# Table of mean nearest-neighbour distance and formation energy for crystals with the rock-salt structure that contain silicon

This exercise uses calculated data for 9 crystals with the rock-salt structure that contain silicon. The table gives mean nearest-neighbour distance and formation energy, obtained with PET-OMat-S in UPET. The mean atomic masses require no calculation. They are taken from the formulas.

| crystal | mean atomic mass (u) | mean nearest-neighbour distance (Å) | formation energy (eV/atom) |
|---|---|---|---|
| SiC | 20.0 | 2.030 | 0.490 |
| TiSi | 38.0 | 2.547 | -0.440 |
| FeSi | 42.0 | 2.340 | 0.256 |
| NiSi | 43.4 | 2.371 | 0.033 |
| CoSi | 43.5 | 2.336 | 0.111 |
| ZrSi | 59.7 | 2.700 | -0.698 |
| RuSi | 64.6 | 2.444 | 0.036 |
| SiSn | 73.4 | 2.830 | 0.368 |
| SiSb | 74.9 | 2.819 | 0.303 |

There is a general trend between the mean atomic mass and the mean nearest-neighbour distance. It is not strict, but a higher mean atomic mass mostly means a larger mean nearest-neighbour distance. CoSi and TiSi run against this tendency. Although CoSi has the higher mean atomic mass (43.5 u, compared with 38.0 u for TiSi), its mean nearest-neighbour distance of 2.336 Å is smaller than the 2.547 Å of TiSi. Of all the crystals, SiSn has the largest mean nearest-neighbour distance, with 2.830 Å. At the other end stands SiC, with 2.030 Å.